Screening of films that contain niobium: density of states near the Fermi level, mean nearest-neighbour distance and work function

The 9 films that contain niobium considered here were each calculated with PBEsol, using the unnamed plane-wave code, and their density of states near the Fermi level, mean nearest-neighbour distance and work function are collected in the table.

```
crystal          crystal structure                    film  DOS within 0.2 eV of the Fermi level (states/eV per atom)  mean nearest-neighbour distance (Å)  work function (eV)
Nb5V2(100)                    C2/m                  13.9 Å                                                      1.308                                 2.58                 3.9
TaNbAl6(010)                  C2/m                   3.8 Å                                                      0.996                                 2.65                 4.3
Ta6Nb4C5(11-20)                  –  8 Å, Nb at the surface                                                      0.807                                 2.10                 3.7
NbS(10-10)               NiAs type                  14.1 Å                                                      0.641                                 2.45                 4.3
TaNbC2(10-10)                 R-3m                   4.5 Å                                                      0.486                                 2.05                 4.5
ZrHfNbN3(11-20)               P3m1                   9.5 Å                                                      0.430                                 2.13                 3.2
TiTaNb2C4(110)                P4mm                   4.4 Å                                                      0.403                                 2.13                 3.5
Nb2AlN3(100)                  C2/m                   9.3 Å                                                      0.349                                 2.01                 3.6
Nb2N3(10-10)                 P-3m1                   7.8 Å                                                      0.242                                 1.79                 3.7
```

The largest mean nearest-neighbour distance in the table belongs to TaNbAl6(010), with 2.65 Å. At the other end of the range lies Nb2N3(10-10), with 1.79 Å. In the majority of cases, the crystals of larger mean nearest-neighbour distance are also those of higher density of states near the Fermi level. TiTaNb2C4(110) and TaNbC2(10-10) go against this tendency. TiTaNb2C4(110) has the larger mean nearest-neighbour distance of the two (2.13 Å against 2.05 Å). Yet its density of states near the Fermi level is lower: 0.403 states/eV per atom against 0.486 states/eV per atom.